# Distance to the site's neighbours, change in volume per atom and gap between filled and empty levels of point defects in crystals that contain chlorine from calculation

All values of distance to the site's neighbours, change in volume per atom and gap between filled and empty levels in the table refer to 10 point defects in crystals that contain chlorine and were computed with VASP at the r2SCAN level.

| crystal | crystal structure | defect | mean distance to neighbours (Å) | change in volume (%) | gap between filled and empty levels (eV) |
|---|---|---|---|---|---|
| Cs2SnCl6 | Fm-3m | 12.5% Ba | 3.484 | -3.030 | 0.000 |
| La5Pb3Cl | P6_3/mcm | Si-doped, cell of 36 atoms | 3.603 | -1.117 | 0.000 |
| YH2Cl | P6/mmm | 25% Se | 2.691 | 1.664 | 0.000 |
| AcCl3 | P6_3/m | 25% Sr | 3.056 | -0.414 | 0.000 |
| TlCl | rock salt | Pb-doped, cell of 32 atoms | 2.967 | -0.630 | 0.000 |
| AgCl | rock salt | 6.25% Mg | 2.532 | 1.171 | 0.000 |
| LaBr2Cl | Pm | 25% Ca | 3.081 | 0.523 | 0.095 |
| CsNiCl3 | P6_3/mmc | 25% Cu | 2.460 | 0.674 | 0.902 |
| CsClO3 | R3m | Se-doped, cell of 35 atoms | 1.669 | 0.878 | 1.131 |
| KNa4Cl5 | R-3m | Li-doped, cell of 30 atoms | 2.704 | -1.560 | 5.896 |

The change in volume per atom tends to decrease as the distance to the site's neighbours increases, so that crystals whose distance to the site's neighbours is larger mostly show a smaller change in volume per atom. Not all pairs follow the trend. For LaBr2Cl with 25% Ca, the distance to the site's neighbours is larger than for Li-doped KNa4Cl5 (3.081 Å against 2.704 Å), while the change in volume per atom of LaBr2Cl with 25% Ca (0.523 %) is larger than that of Li-doped KNa4Cl5 (-1.560 %).

The distance to the site's neighbours of YH2Cl with 25% Se (2.691 Å) is close to that of Li-doped KNa4Cl5 (2.704 Å), yet the two differ markedly in change in volume per atom, with 1.664 % against -1.560 %. The largest change in volume per atom in the table is found for YH2Cl with 25% Se, at 1.664 %, and the smallest for Cs2SnCl6 with 12.5% Ba, at -3.030 %.